This table contains 7 crystals of space group C2/c. Their formation energy and band gap were computed with r2SCAN in GPAW.

\begin{tabular}{lrr}
\hline
crystal & formation energy (eV/atom) & band gap (eV) \\
\hline
HfPt2SnS8 & -0.7766 & 1.1 \\
LaNbS4 & -1.6470 & 0.8 \\
HfZn3AlGa2 & -0.1847 & 0.0 \\
LaNbO4 & -3.4528 & 4.3 \\
LaNbSe4 & -1.3919 & 0.3 \\
Sr2InPd2 & -0.7211 & 0.0 \\
AlCuAg2 & -0.0296 & 0.0 \\
\hline
\end{tabular}

In most cases, the band gap is smaller where the formation energy is higher. One departure is seen for HfPt2SnS8, whose formation energy of -0.7766 eV/atom is higher than the -1.6470 eV/atom of LaNbS4, while its band gap of 1.1 eV is larger than the 0.8 eV of LaNbS4. A mean band gap of 1.8 eV is found for the 3 crystals that contain niobium. The others average 0.3 eV.